Below are band gaps of 9 crystals that contain chlorine, calculated with LDA using ABINIT 10.8.3. The structures used here had earlier been relaxed with PBE. Only the mean atomic mass is not calculated. It is fixed by the formula.

\begin{tabular}{lrr}
\hline
crystal & band gap (eV) & mean atomic mass (u) \\
\hline
In2Tl2IBr2Cl (P4mm) & 1.4 & 120.07 \\
InTlBrCl (P4mm) & 1.6 & 108.64 \\
CsPbBr2Cl (P4/mmm) & 1.7 & 107.07 \\
RbMgCl3 (P6\_3/mmc) & 4.5 & 43.22 \\
CsRbMg2Cl6 (P-6m2) & 4.6 & 47.97 \\
CsMgCl3 (P6\_3/mmc) & 4.7 & 52.71 \\
RbClO3 (R3m) & 5.2 & 33.78 \\
CsClO3 (R3m) & 5.2 & 43.27 \\
CsRbCl2O6 (R3m) & 5.2 & 38.53 \\
\hline
\end{tabular}

A mean band gap of 1.6 eV holds for the 3 crystals that contain bromine, against 4.9 eV for the rest. Crystals with a higher mean atomic mass mostly have a smaller band gap. The trend does not hold for CsMgCl3 and RbMgCl3. Although the mean atomic mass of CsMgCl3 is higher (52.71 u versus 43.22 u), its band gap is larger (4.7 eV versus 4.5 eV). Band gaps from LDA usually come out smaller than in measurements.